The table lists minimum direct gap, volume per atom and density for 7 crystals that contain tellurium. All values were obtained from PBE calculations in CP2K.

| crystal | structure | minimum direct gap (eV) | volume per atom (Å³) | density (g/cm³) |
|---|---|---|---|---|
| Ge4Sn3Te7 | C2/m | 0.2 | 30.07 | 6.075 |
| Zn2TeS | R3m | 0.2 | 24.94 | 4.835 |
| Ge6SnTe6Se | Cm | 0.5 | 28.34 | 5.855 |
| Cd3Te2S | I-4m2 | 0.5 | 32.80 | 5.269 |
| Zn3CdTe4 | P-43m | 0.8 | 31.34 | 5.424 |
| CaTe | rock salt | 2.8 | 32.57 | 4.275 |
| CaTe | zinc blende | 2.9 | 44.33 | 3.140 |

We find the lowest density for CaTe (zinc blende), 3.140 g/cm³, and the highest for Ge4Sn3Te7, 6.075 g/cm³. A higher density mostly goes with a smaller minimum direct gap, though not in every case. Compared with Zn2TeS, Ge6SnTe6Se has a higher density (5.855 g/cm³ versus 4.835 g/cm³) and yet a larger minimum direct gap (0.5 eV versus 0.2 eV).